## Mean nearest-neighbour distance and band gap across crystals of space group Imm2 that contain phosphorus

Calculations with LDA in CP2K gave the mean nearest-neighbour distance and band gap listed here. The table holds 18 crystals of space group Imm2 that contain phosphorus. The mean atomic mass is not a calculated result. It follows from the formula. Band gaps calculated with LDA are usually smaller than measured ones.

```
crystal     mean nearest-neighbour distance (Å)  mean atomic mass (u)  band gap (eV)
In3BiAsP                                   2.64                   110          0.000
Ga3Bi2P                                    2.47                   110          0.000
In3SbAsP                                   2.62                    95          0.000
Ga2InSb2P                                  2.47                    88          0.216
In5As3P2                                   2.56                    86          0.000
GaIn2SbP2                                  2.45                    81          0.291
In5AsP4                                    2.54                    77          0.280
AlIn2SbP2                                  2.51                    73          0.319
GaIn2P3                                    2.40                    65          0.749
Ga3As2P                                    2.37                    65          0.821
Al2In3P5                                   2.41                    55          1.210
Ga4InP5                                    2.35                    55          1.322
GaInBP3                                    2.22                    48          0.205
Al5SbAs2P2                                 2.43                    47          0.962
VCrP2                                      2.31                    41          0.000
B5SbAs2P2                                  2.03                    39          0.470
Sc2Al2GaP5                                 2.38                    37          1.043
Al4GaP5                                    2.35                    33          1.450
```

The mean band gap is 0.997 eV for the 5 crystals that contain aluminium, and 0.335 eV for the others. Crystals with a larger band gap mostly have a lower mean atomic mass. The tendency does not hold for AlIn2SbP2 and VCrP2. The band gap is 0.319 eV for AlIn2SbP2 and 0.000 eV for VCrP2. The mean atomic mass is 73 u for AlIn2SbP2 and 41 u for VCrP2, so higher for AlIn2SbP2.